For 7 fluorine-doped crystals that contain nitrogen, we calculated the gap between filled and empty levels, substitution energy, change in volume per atom and distance to the site's neighbours with r2SCAN in the unnamed code, and the results are listed in the table.

```
crystal     crystal structure                     defect  gap between filled and empty levels (eV)  substitution energy (eV)  change in volume (%)  mean distance to neighbours (Å)
TaNO                   P2_1/c  F-doped, cell of 24 atoms                                       0.0                     0.683                   0.6                            2.183
CuPN2                   I-42d  F-doped, cell of 32 atoms                                       1.7                     0.220                   3.1                            1.917
BN                   wurtzite  F-doped, cell of 72 atoms                                       1.7                     7.018                   1.4                            1.837
MgSiN2                 Pna2_1  F-doped, cell of 32 atoms                                       3.3                     1.109                   1.4                            1.874
Hf3Ti3N4O6               Amm2  F-doped, cell of 48 atoms                                       0.0                     0.063                   0.5                            2.174
GeN2                     Pa-3  F-doped, cell of 24 atoms                                       2.6                    -1.133                   1.9                            2.024
GaN               zinc blende  F-doped, cell of 32 atoms                                       1.4                     0.353                   1.6                            2.239
```

As a rule, the crystals with a larger gap between filled and empty levels have a smaller distance to the site's neighbours, though the rule is not strict. A counterexample is F-doped GeN2, which has a larger gap between filled and empty levels than F-doped BN (2.6 eV against 1.7 eV) and still a distance to the site's neighbours that is larger (2.024 Å against 1.837 Å). For the defects, two conventions apply: they are neutral, and their energies are for exchange of atoms with the pure elements.